**Calculated longitudinal speed of sound, Poisson's ratio, Young's modulus and density of crystals of space group Immm**

Here you will find 18 crystals of space group Immm with their longitudinal speed of sound, Poisson's ratio, Young's modulus and density, each value calculated using PET-OMAD-S as implemented in UPET.

```
crystal     longitudinal speed of sound (km/s)  Poisson's ratio  Young's modulus (GPa)  density (g/cm³)
La2YSe3                                   3.81             0.37                     53             6.49
La3SeS2                                   3.85             0.35                     56             6.08
KC                                        4.10             0.34                     18             1.67
Ta2AlGe                                   4.53             0.32                    165            11.67
Ta2GeC                                    4.70             0.31                    201            12.67
La3Ge2N3O4                                7.00             0.28                    283             7.34
La3Si2N3O4                                6.68             0.26                    244             6.72
TiNb2C3                                   8.14             0.26                    382             7.00
HfTa2V2C5                                 6.69             0.25                    420            11.27
Sc3In2N5                                  7.43             0.25                    284             6.16
NiW2B2                                    6.25             0.25                    480            14.62
ZrTi2C3                                   8.81             0.24                    370             5.66
Zr3CN2                                    7.70             0.24                    360             7.18
Al8RuOs3                                  6.12             0.24                    285             8.93
Zr3Hf2C2N3                                6.74             0.23                    379             9.65
ZrHf2C3                                   6.28             0.22                    371            10.80
HfVB4                                     7.88             0.14                    508             8.59
HfTiB4                                    8.08             0.14                    510             8.18
```

The 3 crystals that contain boron have a mean Poisson's ratio of 0.18. The others average 0.28. By and large, the Young's modulus and the Poisson's ratio move in opposite directions here: where the Young's modulus is higher, the Poisson's ratio is usually lower. The trend does not hold for TiNb2C3 compared with Al8RuOs3. Although TiNb2C3 has the higher Young's modulus, 382 GPa against 285 GPa, its Poisson's ratio of 0.26 is higher than the 0.24 of Al8RuOs3.